## Maximum atomic spin moments for crystals of two elements

We calculated the maximum atomic spin moments of 8 crystals of two elements. The method was LDA, and the program was CP2K 2026.2. The results are in the table. Before these calculations, the structures were relaxed with PBEsol. The mean atomic mass was not a result of the calculations. It followed from the formula.

| crystal | mean atomic mass (u) | max. spin moment of an atom (μB) |
|---|---|---|
| TiF3 (ReO3 type) | 26.22 | 1.0 |
| ZnCo (P6/mmm) | 62.16 | 1.3 |
| CoCu (R-3m) | 61.24 | 1.6 |
| Mn3Sn (P6_3/mmc) | 70.88 | 1.8 |
| VF3 (R-3c) | 26.98 | 2.0 |
| CrF3 (R-3c) | 27.25 | 3.0 |
| FeF2 (rutile) | 31.28 | 3.8 |
| MnF2 (rutile) | 30.98 | 4.8 |

Mean atomic mass and maximum atomic spin moment showed no clear relation in this table.